Crystals that contain sodium: effective hole mass and formation energy

This brief covers 14 crystals that contain sodium. The effective hole mass and formation energy in the table come from my PBE calculations in SIESTA. The column for mean atomic mass is derived from each formula, not computed.

| crystal | mean atomic mass (u) | hole mass (mₑ) | formation energy (eV/atom) |
|---|---|---|---|
| Na2MoO4 (spinel) | 29 | 4.3 | -2.14 |
| Na2MoSnO6 (R-3) | 36 | 3.5 | -1.80 |
| Na2MnCl4 (Pbam) | 35 | 2.7 | -1.64 |
| Na3ScBr4F2 (I4/mmm) | 47 | 2.7 | -2.29 |
| NaLi3Nb4O12 (R3) | 30 | 2.4 | -2.60 |
| Na5Br4F (I4/mmm) | 45 | 1.7 | -1.83 |
| CsNaCl2 (Cmcm) | 57 | 1.6 | -2.18 |
| NaCrTeS4 (P2/m) | 47 | 1.5 | -0.57 |
| NaLaHf2O6 (Amm2) | 61 | 1.5 | -3.27 |
| Na12I2BrClO4 (I4/mmm) | 35 | 1.5 | -1.46 |
| NaLaZrHfO6 (I-4) | 53 | 1.3 | -3.26 |
| NaLaHf2O6 (I-42m) | 61 | 1.2 | -3.29 |
| NaLaHf2Se6 (Amm2) | 99 | 0.6 | -1.33 |
| Na3AuCl4 (I4/mmm) | 51 | 0.6 | -1.42 |

For the 4 entries that contain hafnium, the mean effective hole mass comes to 1.1 mₑ. For the others it is 2.2 mₑ. On the whole, a larger effective hole mass mostly comes with a lower mean atomic mass here. Na3ScBr4F2 and Na12I2BrClO4 do not fit the tendency. With 2.7 mₑ against 1.5 mₑ, Na3ScBr4F2 has the larger effective hole mass, while its mean atomic mass of 47 u is higher than the 35 u of Na12I2BrClO4.